**Point defects in crystals that contain oxygen and their calculated maximum shift of a host atom and outward shift of the neighbours**

Let's start with the table. It holds the maximum shift of a host atom and outward shift of the neighbours of 11 point defects in crystals that contain oxygen, all computed with PET-OMat-S in UPET.

| crystal | crystal structure | defect | max. shift of a host atom (Å) | mean outward shift of neighbours (Å) |
|---|---|---|---|---|
| NaLiNb2O6 | R3 | Nb-on-Na antisite, cell of 40 atoms | 0.36 | −0.2 |
| Ti3VO8 | C2/m | V-on-Ti antisite (site 1 of 2), cell of 36 atoms | 0.13 | 0.0 |
| NaLiTa2O6 | R3 | Li-on-Na antisite, cell of 40 atoms | 0.13 | −0.1 |
| WO3 | ReO3 type | O vacancy, cell of 31 atoms | 0.10 | 0.1 |
| SnSiO4 | Cmmm | Si-on-Sn antisite, −1.5% biaxial strain in the (010) plane, cell of 24 atoms | 0.24 | −0.2 |
| CaSnO3 | R-3 | Sn-on-Ca antisite, cell of 30 atoms | 0.09 | 0.1 |
| CoPdO2 | R-3m | Pd vacancy, cell of 27 atoms | 0.02 | 0.0 |
| Mg3Zn2O5 | I4/mmm | Zn-on-Mg antisite (site 2 of 2), cell of 50 atoms | 0.03 | 0.0 |
| CrBO3 | R-3c | Cr vacancy, cell of 39 atoms | 0.24 | 0.2 |
| BiFeO3 | R3c | O vacancy, cell of 29 atoms | 0.23 | 0.1 |
| TiMnO3 | R-3 | Mn-on-Ti antisite, cell of 40 atoms | 0.06 | 0.0 |

If you scan the maximum shift of a host atom column, the top value belongs to the Nb-on-Na antisite in NaLiNb2O6 with 0.36 Å and the bottom value to the Pd vacancy in CoPdO2 with 0.02 Å. If you look for a relation between the maximum shift of a host atom and the outward shift of the neighbours here, you won't find a clear one.